# Films with (11-20) faces compared by mean nearest-neighbour distance, work function, density of states near the Fermi level and net spin moment per atom

Calculations with LDA, run in the unnamed plane-wave code, provide the mean nearest-neighbour distance, work function, density of states near the Fermi level and net spin moment per atom of the 9 films with (11-20) faces in the table below.

```
crystal	crystal structure	film	mean nearest-neighbour distance (Å)	work function (eV)	DOS within 0.2 eV of the Fermi level (states/eV per atom)	net moment per atom (μB)
NaFeO2(11-20)	R-3m	5.7 Å	1.947	3.46	0.5	0.54
TiAlO3(11-20)	R3c	4.9 Å	1.828	3.85	0.3	0.20
CaMn2AsP(11-20)	P3m1	3.7 Å	2.350	4.04	0.7	1.20
CdNiO2(11-20)	P3m1	8.1 Å	1.912	4.88	0.6	0.49
CoPt(11-20)	R-3m	9.3 Å	2.492	5.10	1.3	1.10
FeCo2Pt3(11-20)	–	8 Å, Fe at the surface	2.510	5.16	1.2	1.29
Fe3CoNiPt(11-20)	P3m1	7.9 Å	2.351	5.29	1.0	1.75
Co2NiPt3(11-20)	–	8 Å, Ni at the surface	2.506	5.30	1.4	0.93
Co2Pt3Ir(11-20)	–	8 Å, Ir at the surface	2.530	5.53	1.5	0.78
```

The mean nearest-neighbour distance and the density of states near the Fermi level tend to rise together: a larger mean nearest-neighbour distance usually comes with a higher density of states near the Fermi level. Compare NaFeO2(11-20) with CdNiO2(11-20): the mean nearest-neighbour distance is 1.947 Å for NaFeO2(11-20) and 1.912 Å for CdNiO2(11-20), while the density of states near the Fermi level is 0.5 states/eV per atom and 0.6 states/eV per atom. So the crystal with the larger mean nearest-neighbour distance here has the lower density of states near the Fermi level.